GPAW calculations at the PBEsol level supplied the band gaps of the 10 crystals of space group P3m1 that contain sulfur collected here. Before these calculations, the crystal structures were relaxed with PBE. The mean atomic mass is not a calculated result. It follows directly from the chemical formula.

```json
[
  {"crystal": "Hg4Te2SeS", "mean atomic mass (u)": 146.1, "band gap (eV)": 0.000},
  {"crystal": "Hg2PbSeS2", "mean atomic mass (u)": 125.2, "band gap (eV)": 0.270},
  {"crystal": "CdHg3S4", "mean atomic mass (u)": 105.3, "band gap (eV)": 0.000},
  {"crystal": "Zn2Pb2TeS3", "mean atomic mass (u)": 96.1, "band gap (eV)": 0.791},
  {"crystal": "Cd2PbSeS2", "mean atomic mass (u)": 95.9, "band gap (eV)": 1.087},
  {"crystal": "Cd6TeSe2S3", "mean atomic mass (u)": 88.0, "band gap (eV)": 0.000},
  {"crystal": "Zn2PbSeS2", "mean atomic mass (u)": 80.2, "band gap (eV)": 0.354},
  {"crystal": "Zn4Te2SeS", "mean atomic mass (u)": 78.5, "band gap (eV)": 0.284},
  {"crystal": "Zn4SeS3", "mean atomic mass (u)": 54.6, "band gap (eV)": 1.304},
  {"crystal": "Be3CdS4", "mean atomic mass (u)": 33.5, "band gap (eV)": 1.798}
]
```

No simple trend in band gap appears down the group: Zn2PbSeS2 0.354 eV, Cd2PbSeS2 1.087 eV, Hg2PbSeS2 0.270 eV. As a rule, though not without exceptions, the band gap is smaller where the mean atomic mass is higher. One pair that goes against it is Cd2PbSeS2 and Zn4Te2SeS. Although Cd2PbSeS2 has the higher mean atomic mass, 95.9 u compared with 78.5 u, its band gap of 1.087 eV is larger than the 0.284 eV of Zn4Te2SeS. Splitting the table helps: the 3 entries that contain mercury average 0.090 eV in band gap, the remaining ones 0.803 eV.